Here we turn to 12 crystals that contain boron. Their Debye temperature, elastic constant C11, density and bulk modulus, as listed in the table, come from calculations with PET-OMat-S performed in UPET 0.3.1.

```
crystal            elastic Debye temperature (K)  C11 (GPa)  density (g/cm³)  bulk modulus (GPa)
GaIn2B2P5 (R3m)                            385.3      116.9             4.17                79.5
BaSiBH (P3m1)                              449.2      140.8             4.52                58.0
AlInB4N6 (P3m1)                           1015.5      425.7             4.56               241.2
Al2Ga3BN6 (P3m1)                           781.5      396.8             4.82               195.5
AlBSb2 (P-4m2)                             318.9      114.1             4.84                67.5
BAs (zinc blende)                          656.3      257.3             5.09               127.5
InB3N4 (P-43m)                             794.0      410.1             5.17               254.0
La3InB (Pm-3m)                             183.4       64.2             5.94                42.9
Zr2CrB2 (P4/mbm)                           583.1      278.1             6.48               170.8
Nb2BP (P6_3/mmc)                           618.7      325.0             6.60               194.1
NbRuB (P-62m)                              509.7      433.4             9.11               260.7
HfWB (P3m1)                                318.1      331.9            13.92               186.2
```

A higher bulk modulus generally goes along with a higher Debye temperature in this table. Counter to this trend, the bulk modulus of NbRuB (260.7 GPa) is higher than that of Al2Ga3BN6 (195.5 GPa), and yet the Debye temperature of NbRuB (509.7 K) is lower than that of Al2Ga3BN6 (781.5 K). A mean Debye temperature of 863.7 K holds for the 3 crystals that contain nitrogen, and one of 447.0 K for all other entries. Calculations of this kind do not show whether all of these crystals can be made. Some of them exist only on paper.